### Table of crystals of space group R-3c with mean nearest-neighbour distances

We calculate mean nearest-neighbour distances for 16 crystals of space group R-3c with MACE-MPA-0, running MACE, and list the results below. Mean atomic mass needs no calculation. The formula fixes it.

| crystal | mean nearest-neighbour distance (Å) | mean atomic mass (u) |
|---|---|---|
| Lu2Se3 | 2.7891 | 117 |
| Al5Mo | 2.7026 | 38 |
| Lu2S3 | 2.6519 | 89 |
| Zr3S | 2.4865 | 76 |
| Ga2S3 | 2.4144 | 47 |
| Y2O3 | 2.2524 | 45 |
| Hf3N2 | 2.2420 | 113 |
| TlF3 | 2.1961 | 65 |
| LaScO3 | 2.1552 | 46 |
| LaMnO3 | 2.1063 | 48 |
| Ti3O2 | 2.0911 | 35 |
| Ti3N2 | 2.0703 | 34 |
| Ti2O3 | 2.0215 | 29 |
| LuGaO3 | 2.0161 | 59 |
| AlGaO3 | 1.8538 | 29 |
| NaNO3 | 1.5052 | 17 |

The table shows the mean atomic mass mostly following the mean nearest-neighbour distance: larger mean nearest-neighbour distance, higher mean atomic mass. Not every pair follows the pattern. For Al5Mo and TlF3, the mean nearest-neighbour distances are 2.7026 Å and 2.1961 Å, so Al5Mo has the larger mean nearest-neighbour distance, yet the mean atomic masses are 38 u and 65 u, and the mean atomic mass of Al5Mo is the lower one. Likewise, the comparison of Y2O3 with LuGaO3 runs against the tendency. Y2O3 has the larger mean nearest-neighbour distance, 2.2524 Å compared with 2.0161 Å, but its mean atomic mass of 45 u is lower than the 59 u we compute for LuGaO3. Lu2Se3 has the largest mean nearest-neighbour distance in the table, at 2.7891 Å, and NaNO3 the smallest, at 1.5052 Å. A close match in mean nearest-neighbour distance (2.2524 Å for Y2O3, 2.2420 Å for Hf3N2) goes with a clear difference in mean atomic mass (45 u against 113 u).